**Table of volume per atom and elastic constant C44 for crystals that contain scandium**

Below are 9 crystals that contain scandium with their volume per atom and elastic constant C44, each calculated with SevenNet-0 using SevenNet 0.13.0.

```
crystal            volume per atom (Å³)  C44 (GPa)
Lu3Sc5Te (P-62m)                 25.845         11
ScGa3O6 (R3)                     10.527         64
Sc3TiN4 (Pm-3m)                  11.001         92
ScHf2C3 (P-3m1)                  12.754        151
ScGaAu2S4 (P-3m1)                22.456          9
GdScO3 (P3m1)                    12.983         56
LuYSc2O6 (R3)                    13.615         53
ScCuSe2 (R-3m)                   25.649          1
LaScO3 (P3m1)                    14.255         42
```

- Lu3Sc5Te shows the largest volume per atom in the table, at 25.845 Å³, while ScGa3O6 shows the smallest volume per atom, at 10.527 Å³.
- The table shows a tendency for the elastic constant C44 to be lower when the volume per atom is larger.
- ScHf2C3 runs against this trend. Its volume per atom is larger than that of ScGa3O6 (12.754 Å³ against 10.527 Å³), yet its elastic constant C44 is higher (151 GPa against 64 GPa).
- ScHf2C3 and GdScO3 have nearly the same volume per atom (12.754 Å³ and 12.983 Å³) but clearly different elastic constants C44 (151 GPa and 56 GPa).